Crystals of space group P2/m: minimum direct gap and formation energy

Each row of the table belongs to one of 9 crystals of space group P2/m and gives minimum direct gap and formation energy, calculated with r2SCAN+D3(BJ) in GPAW.

| crystal | minimum direct gap (eV) | formation energy (eV/atom) |
|---|---|---|
| GaCuBr4 | 0.58 | -0.8412 |
| W2SeS3 | 1.63 | -0.9135 |
| TiPtS4 | 0.78 | -0.9765 |
| HfPtS4 | 1.20 | -1.1181 |
| HfTiS4 | 0.71 | -1.7284 |
| GaCuCl4 | 0.99 | -1.0422 |
| Sb4Te5Se | 0.20 | -0.1562 |
| ZrSnS4 | 0.98 | -1.1844 |
| Zr2HfTiSe8 | 0.42 | -1.4978 |

Looking at the minimum direct gap alone, the range runs from 0.20 eV for Sb4Te5Se to 1.63 eV for W2SeS3. Across the table, the minimum direct gap and the formation energy vary without a clear connection.